## Table of mean nearest-neighbour distance, minimum direct gap and formation energy for crystals that contain cadmium

For 19 crystals that contain cadmium I computed mean nearest-neighbour distance, minimum direct gap and formation energy at the PBE+D3(BJ) level in SIESTA 5.4.2. The table gives the values.

| crystal | structure | mean nearest-neighbour distance (Å) | minimum direct gap (eV) | formation energy (eV/atom) |
|---|---|---|---|---|
| CaCdSi2O6 | C2/c | 1.76 | 3.77 | -2.664 |
| Zn3CdO4 | P-43m | 2.01 | 0.48 | -1.441 |
| Zn3CdO4 | Cm | 2.01 | 0.47 | -1.338 |
| CdSnO3 | R-3 | 2.12 | 0.97 | -1.573 |
| CdSnO3 | Pnma | 2.14 | 0.61 | -1.558 |
| CdSnO2 | P4mm | 2.24 | 1.22 | -1.103 |
| CaZn6CdS8 | P-42m | 2.39 | 2.13 | -0.964 |
| Zn2Cd2SeS3 | P3m1 | 2.41 | 0.89 | -0.737 |
| Mg4CdS5 | R3m | 2.46 | 2.44 | -1.349 |
| Zn4CdSe5 | I-4m2 | 2.49 | 1.18 | -0.566 |
| MgCdSeS | P3m1 | 2.51 | 1.84 | -0.990 |
| CdS | wurtzite | 2.54 | 1.35 | -0.698 |
| MgCdCl4 | C2/m | 2.55 | 4.07 | -1.700 |
| Mg4CdSe5 | R3m | 2.59 | 1.82 | -1.111 |
| Cd7Se6S | Imm2 | 2.62 | 0.73 | -0.556 |
| Cd2TeSe | R3m | 2.68 | 0.30 | -0.342 |
| Cd2TeSe | P3m1 | 2.68 | 0.34 | -0.341 |
| Cd6Te4SeS | C222 | 2.70 | 0.67 | -0.377 |
| Na2Cd3Te4 | P-43m | 2.89 | 1.10 | -0.438 |

Of all the crystals, Cd2TeSe (P3m1) has the highest formation energy, at -0.341 eV/atom, and CaCdSi2O6 has the lowest, at -2.664 eV/atom. In most cases I see a higher formation energy go along with a larger mean nearest-neighbour distance.

MgCdCl4 and CdSnO2 are an exception. MgCdCl4 has the larger mean nearest-neighbour distance (2.55 Å against 2.24 Å). Yet its formation energy is lower, at -1.700 eV/atom against -1.103 eV/atom. With mean nearest-neighbour distances of 2.54 Å and 2.55 Å, CdS and MgCdCl4 are nearly alike in this respect, but not in formation energy, which is -0.698 eV/atom and -1.700 eV/atom. The mean formation energy is -0.374 eV/atom for the 4 crystals that contain tellurium and -1.223 eV/atom for those that do not.

Whether every crystal listed here can actually be made is not settled by calculations of this kind. Some are known only on paper.